Below are 11 crystals that contain magnesium with their band gaps, calculated with MS2 using VASP 6.6.1. The geometries used here had been relaxed with r2SCAN first. Unlike the other columns, the mean atomic mass needs no calculation. The formula gives it.

| crystal | band gap (eV) | mean atomic mass (u) |
|---|---|---|
| Mg7Pd3 (Im-3m) | 0.0 | 49 |
| MgGaAu (P-62m) | 0.0 | 97 |
| MgSc (CsCl type) | 0.0 | 35 |
| Mg5Zn2Se7 (Immm) | 0.4 | 58 |
| MgHgSe2 (P6_3mc) | 0.5 | 96 |
| MgIn2Se4 (I-42m) | 1.5 | 81 |
| MgGa2Se4 (I-42m) | 1.7 | 69 |
| MgZnTe2 (R3m) | 1.7 | 86 |
| MgTe (P6_422) | 2.3 | 76 |
| MgAl2Se4 (I-42m) | 2.8 | 56 |
| MgO (zinc blende) | 3.9 | 20 |

Knowing the mean atomic mass of a crystal in this table says little about its band gap. Along MgAl2Se4 2.8 eV, MgGa2Se4 1.7 eV, MgIn2Se4 1.5 eV, where only one element changes down its group, the band gap drops step by step.